What follows is a set of 8 films that contain aluminium, with the work function and density of states near the Fermi level of each worked out by calculation with r2SCAN+rVV10 in VASP. The structures used here come from an earlier relaxation with PBEsol, a different method from the one used for the values.

| crystal | crystal structure | film | work function (eV) | DOS within 0.2 eV of the Fermi level (states/eV per atom) |
|---|---|---|---|---|
| AlIr(110) | CsCl type | 19.0 Å | 5.1 | 0.2 |
| AlAgAu(11-20) | R3m | 5.9 Å | 4.4 | 0.3 |
| AlGaAu(110) | – | 11 Å, Al at the surface | 4.7 | 0.3 |
| Al4CuPt(110) | Cmme | 6.6 Å | 4.6 | 0.4 |
| TiAl5AgW2(010) | Fmm2 | 13.5 Å | 4.5 | 0.6 |
| NbAlRu2(110) | Heusler | 4.3 Å | 4.6 | 0.7 |
| Ba3Al2Si2(100) | Immm | 8.5 Å | 2.8 | 0.8 |
| HfAl(110) | – | 12 Å, Hf at the surface | 3.3 | 0.8 |

A higher density of states near the Fermi level tends to go with a smaller work function in this table. The comparison of NbAlRu2(110) with AlAgAu(11-20) goes against the trend. With 0.7 states/eV per atom to 0.3 states/eV per atom, NbAlRu2(110) has the higher density of states near the Fermi level, but with 4.6 eV to 4.4 eV, its work function is the larger of the two.